### Calculated net spin moments per atom for crystals that contain manganese

For 8 crystals that contain manganese the calculated net spin moments per atom are given below. The calculations used PBE and were run in GPAW. The mean atomic mass column comes from the formulas, not from the calculations.

```
crystal     structure  mean atomic mass (u)  net moment per atom (μB)
Ta4MnS8      P6_3/mmc                  79.6                      0.31
MnMo3            R-3m                  85.7                      0.00
Mn2PI            R-3m                  66.9                      0.00
MnN         NiAs type                  34.5                      1.03
Mg2Mn4SeS5       P3m1                  42.3                      1.67
MnGe3Se2S2       Imm2                  61.9                      0.62
MnCdS2            R3m                  57.9                      1.25
MnFe6Co        I4/mmm                  56.1                      2.10
```

In most pairs of crystals, the one with the higher mean atomic mass has the smaller net spin moment per atom. MnFe6Co and MnN go against this tendency. MnFe6Co has the higher mean atomic mass (56.1 u against 34.5 u), yet its net spin moment per atom is larger (2.10 μB against 1.03 μB).